Band gaps of crystals that contain zinc

The values in the table were obtained from RPBE calculations in GPAW 26.7.0 and cover the band gaps of 7 crystals that contain zinc. The calculations started from crystal structures that had been relaxed with PBEsol. The mean atomic mass was derived from the formula of each crystal rather than calculated.

```
crystal     structure  band gap (eV)  mean atomic mass (u)
Zn2SnTeSe2      P-3m1          0.000                    89
ZnHgTeSe          R3m          0.000                   118
Lu2ZnS4        spinel          0.704                    78
ZnTe         wurtzite          1.499                    96
CdZnS2             Cm          1.726                    60
MgZnO2           P3m1          1.907                    30
BaZn2F6         P-3m1          3.961                    42
```

The band gap and the mean atomic mass mostly ran in opposite directions: crystals with a larger band gap generally showed a lower mean atomic mass. The tendency did not hold for ZnTe and Zn2SnTeSe2. Although the band gap of ZnTe was larger (1.499 eV, compared with 0.000 eV), its mean atomic mass came out higher (96 u, compared with 89 u). The 3 crystals that contain tellurium had a mean band gap of 0.500 eV, against 2.075 eV for the remaining crystals.